**Calculated ionisation energy, electron affinity and minimum direct gap of films with (100) faces**

The table covers 15 films with (100) faces. Each row gives the ionisation energy, electron affinity and minimum direct gap as calculated with PBE0@PBE in GPAW 26.7.0. The crystal structures were relaxed with PBEsol beforehand, and these calculations use those geometries.

| crystal | crystal structure | film | ionisation energy (eV) | electron affinity (eV) | minimum direct gap (eV) |
|---|---|---|---|---|---|
| BaSeO3(100) | P2_1/m | 8.9 Å | 6.4 | 0.480 | 6.102 |
| Cs3I2Br(100) | Cmmm | 9.4 Å | 5.8 | 0.889 | 4.940 |
| BaCaH2Cl2(100) | – | 9 Å, Ca at the surface | 7.1 | 1.164 | 6.030 |
| Cs2S3(100) | Cmc2_1 | 7.6 Å | 5.3 | 1.741 | 3.561 |
| K2PtH4(100) | I4/mmm | 11.4 Å | 6.3 | 1.763 | 4.626 |
| HfO2(100) | I4_1/amd | 4.0 Å | 8.7 | 2.002 | 6.970 |
| ZnCl2(100) | Pna2_1 | 6.4 Å | 8.9 | 2.190 | 6.703 |
| K2S3(100) | Cmc2_1 | 14.3 Å | 5.8 | 2.640 | 3.163 |
| ZrO2(100) | P2_1/c | 10.1 Å | 8.8 | 2.698 | 6.131 |
| LiGaS2(100) | Pna2_1 | 9.8 Å | 7.2 | 2.838 | 4.382 |
| GaAl3N4(100) | Pmn2_1 | 4.7 Å | 6.7 | 2.895 | 3.798 |
| Ga5SbAs4(100) | Imm2 | 8.2 Å | 5.5 | 3.390 | 2.149 |
| ZnCd2SeS2(100) | I-4m2 | 8.1 Å | 6.7 | 3.535 | 3.194 |
| TeSe5(100) | C2 | 5.3 Å | 6.5 | 4.983 | 2.182 |
| SnSiO4(100) | Pmn2_1 | 7.4 Å | 8.2 | 5.253 | 2.983 |

There is a tendency for the electron affinity to be smaller where the minimum direct gap is larger. ZrO2(100) has a larger minimum direct gap than Cs2S3(100) (6.131 eV vs. 3.561 eV), yet the electron affinity of ZrO2(100) is larger: 2.698 eV vs. 1.741 eV. Of these crystals, 4 contain oxygen. Their mean minimum direct gap is 5.546 eV, while the others have a mean of 4.066 eV. The minimum direct gap ranges from 2.149 eV for Ga5SbAs4(100) up to 6.970 eV for HfO2(100). Compare BaSeO3(100) and ZrO2(100): almost equal in minimum direct gap (6.102 eV vs. 6.131 eV), yet the electron affinity differs clearly (0.480 eV vs. 2.698 eV).